The electron affinity, band gap and ionisation energy shown below were not measured but calculated, with HSE06 in VASP 6.6.1, for 10 films with (11-20) faces that contain tellurium. It is important to know that the atomic positions and cell shapes came from an earlier relaxation with r2SCAN.

```
crystal            crystal structure                    film  electron affinity (eV)  band gap (eV)  ionisation energy (eV)
Sn3TeSeS(11-20)                 P3m1                   6.4 Å                   3.865          0.793                    4.66
PbTe(11-20)                NiAs type                   9.0 Å                   3.700          1.104                    4.80
CdPbTeSe(11-20)                  R3m                   8.5 Å                   3.607          1.669                    5.28
ZnHg4Te5(11-20)                  R3m                   9.1 Å                   3.995          1.451                    5.45
Zn4HgTe5(11-20)                  R3m                   8.7 Å                   3.491          2.163                    5.65
ZnHgTeSe(11-20)                  R3m                   6.4 Å                   3.824          1.942                    5.77
Cd2HgTe2Se(11-20)               P3m1                   4.5 Å                   3.496          2.360                    5.86
HgCdTe2(11-20)                  P3m1                   4.6 Å                   3.257          2.600                    5.86
Zn2TeSe(11-20)                   R3m                   8.3 Å                   3.292          2.680                    5.97
Mg2TeSe(11-20)                     –  8 Å, Te at the surface                   3.072          3.559                    6.63
```

The ionisation energy and the band gap generally go up together here: where the ionisation energy is higher, the band gap is usually larger too. Not every pair follows the trend, however. ZnHg4Te5(11-20) has a higher ionisation energy than CdPbTeSe(11-20), with 5.45 eV compared with 5.28 eV, but its band gap of 1.451 eV is smaller than the 1.669 eV of CdPbTeSe(11-20). If we sort the table by ionisation energy, Mg2TeSe(11-20) comes out on top with 6.63 eV, and Sn3TeSeS(11-20) sits at the bottom with 4.66 eV.